For 15 point defects in crystals that contain magnesium, the gap between filled and empty levels, maximum shift of a host atom and defect formation energy come from calculations with PBE in VASP 6.6.1. The table collects them.

| crystal | crystal structure | defect | gap between filled and empty levels (eV) | max. shift of a host atom (Å) | defect formation energy (eV) |
|---|---|---|---|---|---|
| MgHgS2 | R3m | Mg-on-Hg antisite, cell of 28 atoms | 0.988 | 0.11 | -2.64 |
| MgZnO2 | P3m1 | Mg-on-Zn antisite (site 2 of 2), cell of 32 atoms | 1.761 | 0.02 | -2.48 |
| Mg2ZnCdO4 | Pm | Mg-on-Zn antisite, cell of 32 atoms | 1.297 | 0.03 | -2.45 |
| Mg4SiGe | P4/mmm | Ge-on-Si antisite, cell of 24 atoms | 0.077 | 0.01 | -0.35 |
| Mg3HgSe2S2 | Pmm2 | S-on-Se antisite (next to 2 Hg and 2 Mg), cell of 32 atoms | 1.389 | 0.11 | -0.13 |
| MgO | wurtzite | O vacancy, cell of 35 atoms | 2.147 | 0.04 | 0.84 |
| MgIn2O4 | spinel | H interstitial, cell of 29 atoms | 0.000 | 0.40 | 1.28 |
| Mg6SbAs3 | Cm | Mg vacancy (site 1 of 6), cell of 29 atoms | 0.000 | 0.23 | 1.96 |
| MgSn2Se2S | P-3m1 | Sn-on-S antisite, cell of 24 atoms | 0.000 | 0.16 | 2.21 |
| MgTe | wurtzite | Te interstitial, cell of 37 atoms | 1.683 | 1.51 | 3.16 |
| Na2MgSiO4 | Pc | Mg interstitial, cell of 33 atoms | 0.717 | 1.60 | 3.76 |
| MgCdSn2O6 | Cm | O vacancy (site 5 of 6), cell of 29 atoms | 1.038 | 0.17 | 3.80 |
| Mg2SiGeO6 | Cm | O vacancy (next to 2 Ge, 1 Mg and 1 Si), cell of 29 atoms | 3.192 | 1.12 | 3.87 |
| Mg3ZnO4 | R-3m | Mg vacancy (site 2 of 2), cell of 31 atoms | 0.000 | 0.11 | 8.00 |
| MgAlGaO4 | R3m | Ga vacancy, cell of 27 atoms | 0.000 | 0.54 | 8.06 |

The defect formation energy and the maximum shift of a host atom tend to rise together. A higher defect formation energy usually comes with a larger maximum shift of a host atom. The Mg vacancy in Mg3ZnO4 and the H interstitial in MgIn2O4 break the tendency. With 8.00 eV, the Mg vacancy in Mg3ZnO4 has a higher defect formation energy than the H interstitial in MgIn2O4, which has 1.28 eV. Yet the maximum shift of a host atom of the Mg vacancy in Mg3ZnO4, 0.11 Å, is smaller than that of the H interstitial in MgIn2O4, 0.40 Å. The Mg interstitial in Na2MgSiO4 and the O vacancy in MgCdSn2O6 are close in defect formation energy, at 3.76 eV and 3.80 eV. In maximum shift of a host atom they are far apart, at 1.60 Å and 0.17 Å. The mean maximum shift of a host atom is 0.91 Å for the 3 crystals that contain silicon, and 0.29 Å for the others.